This entry holds the change in volume per atom, substitution energy and distance to the site's neighbours of 8 magnesium-doped crystals, as calculated with SevenNet-0 in SevenNet.

```
crystal,crystal structure,defect,change in volume (%),substitution energy (eV),mean distance to neighbours (Å)
CaNiH3,cubic perovskite,"Mg-doped, cell of 40 atoms",-2.104,1.24,2.50
Cd6Se5S,R3,"Mg-doped, cell of 24 atoms",-0.879,-1.24,2.60
ZnSnP2,I-42d,"Mg-doped, cell of 40 atoms",-0.023,0.24,2.55
Al,I4/mmm,"Mg-doped, cell of 36 atoms",0.868,0.12,2.90
AlP,wurtzite,"Mg-doped, cell of 36 atoms",1.218,0.47,2.50
ZnCr2S4,spinel,"Mg-doped, cell of 28 atoms",1.266,-1.13,2.42
NiSi2,fluorite,"Mg-doped, cell of 48 atoms",2.399,2.77,2.61
Ni3S4,Fd-3m,"Mg-doped, cell of 28 atoms",3.393,-0.53,2.37
```

In this table I see no clear relation between distance to the site's neighbours and substitution energy. Although Mg-doped Cd6Se5S and Mg-doped NiSi2 share nearly the same distance to the site's neighbours (2.60 Å, 2.61 Å), they differ clearly in substitution energy (−1.24 eV, 2.77 eV). The 3 crystals that contain sulfur have a mean substitution energy of −0.97 eV, the others one of 0.97 eV. Mg-doped NiSi2 has the highest substitution energy here, at 2.77 eV, and Mg-doped Cd6Se5S the lowest, at −1.24 eV.